Computed change in volume per atom, distance to the site's neighbours and maximum gap near the Fermi level for point defects in crystals that contain antimony

What follows are the calculated change in volume per atom, distance to the site's neighbours and maximum gap near the Fermi level of 14 point defects in crystals that contain antimony. The method was LDA, and the program was CP2K 2026.2.

```
crystal,crystal structure,defect,change in volume (%),mean distance to neighbours (Å),max. gap near the Fermi level (eV)
ScGe2SbTe5,P3m1,5% Cl,-0.50,2.9670,0.235
Al5GaSb6,Cm,16.7% Te,1.28,2.7121,0.814
Zr3Ni3Sb4,I-43d,6.25% Sn,0.05,2.5108,0.358
AlSb,zinc blende,"Ga-doped, cell of 54 atoms",-0.07,2.6326,1.067
Al2GaIn2Sb5,Cm,25% Hg,-0.60,2.7559,0.251
Ge2Sb2Te5,P-3m1,20% Br,-0.33,3.0445,0.456
ScNiSb,half-Heusler,12.5% Ag,2.52,2.7102,0.222
Al3GaIn2Sb6,Cm,5.56% Te,1.01,2.8214,0.427
Al2SbAs,R3m,12.5% Si,-1.66,2.4104,0.557
Cs2AgSbBr6,Fm-3m,"S-doped, cell of 30 atoms",-2.17,2.4008,0.476
Sb2SeSI2,Pmc2_1,"Bi-doped, cell of 24 atoms",1.87,2.9699,0.395
PbSb2Te4,R-3m,"P-doped, cell of 28 atoms",-2.41,2.6602,0.289
GeBi3SbTe7,P3m1,"Se-doped, cell of 36 atoms",-0.80,2.8770,0.228
Bi3SbTe6,R3m,16.7% As,-5.73,2.8387,0.208
```

Sorting the crystals by distance to the site's neighbours does not sort them by change in volume per atom in any recognisable way. Split the table in two. The 5 crystals that contain tellurium average −1.95 % in change in volume per atom, and the remaining ones average 0.25 %. Take Al3GaIn2Sb6 with 5.56% Te and Bi3SbTe6 with 16.7% As. Their distance to the site's neighbours is almost equal, at 2.8214 Å and 2.8387 Å. Yet the change in volume per atom is 1.01 % for one and −5.73 % for the other.